In this table, 7 crystals of space group P-3m1 that contain sulfur appear with their density, lattice parameter a and band gap. None of the numbers were measured. All were calculated with PBEsol in ABINIT.

```
crystal    density (g/cm³)  a (Å)  band gap (eV)
LiGaS2                3.62   3.52            1.4
Zr2HfS6               5.56   4.69            0.0
BaAg2S2               6.01   4.31            0.8
MgPb2SeS2             6.76   4.04            0.2
SnPb2SeS2             7.23   4.18            0.0
CdPb2SeS2             7.59   4.10            0.5
Lu2SO2                9.16   3.67            2.9
```

Sorting by band gap brings out a trend: the lattice parameter a is mostly smaller where the band gap is larger, even if not in every case. One exception is BaAg2S2: its band gap is larger than that of MgPb2SeS2 (0.8 eV against 0.2 eV), yet its lattice parameter a is larger, at 4.31 Å against 4.04 Å. Of the entries, 3 contain lead. Their mean band gap is 0.2 eV, while the remaining crystals average 1.3 eV.